### Calculated maximum shift of a host atom and outward shift of the neighbours for point defects in crystals that contain selenium

For 9 point defects in crystals that contain selenium, the maximum shift of a host atom and outward shift of the neighbours given here were computed with PBE+D3(BJ), using SIESTA.

```
crystal      crystal structure                                                                defect  max. shift of a host atom (Å)  mean outward shift of neighbours (Å)
Hg3Te2Se                  P3m1                            Te vacancy (site 1 of 2), cell of 23 atoms                           1.14                                -0.495
Mg3HgSeS3                   Pm                                          Se vacancy, cell of 31 atoms                           0.93                                -0.243
Cd5HgSeS5                 P3m1                            Cd vacancy (site 1 of 5), cell of 35 atoms                           0.33                                -0.214
Se                      P3_121  Se vacancy, −1% biaxial strain in the (0001) plane, cell of 26 atoms                           0.30                                -0.278
GeAsSe                       –                            Ge-on-As antisite, sheet, cell of 24 atoms                           0.29                                 0.081
Bi3SbTe4Se2                R3m                            Se vacancy (site 2 of 2), cell of 29 atoms                           0.18                                -0.179
Zn6SeS5                   P3m1                            Zn vacancy (site 4 of 6), cell of 35 atoms                           0.16                                -0.133
Sn2Se3S                   P3m1                     S-on-Sn antisite (next to 6 Se), cell of 24 atoms                           0.10                                -0.095
Zn3SeS2                 C222_1                      Se-on-S antisite (site 2 of 2), cell of 24 atoms                           0.09                                 0.087
```

Sorting the table by maximum shift of a host atom shows the outward shift of the neighbours changing in the opposite direction in most cases, if not in all. Among the crystals that break the pattern are the Ge-on-As antisite in GeAsSe and the Zn vacancy in Zn6SeS5, where a larger maximum shift of a host atom for the Ge-on-As antisite in GeAsSe (0.29 Å against 0.16 Å) goes with a larger outward shift of the neighbours (0.081 Å against -0.133 Å). The maximum shift of a host atom ranges from 0.09 Å for the Se-on-S antisite in Zn3SeS2 to 1.14 Å for the Te vacancy in Hg3Te2Se. Separating out the 3 crystals that contain mercury gives a mean maximum shift of a host atom of 0.80 Å for that group and 0.19 Å for the remainder.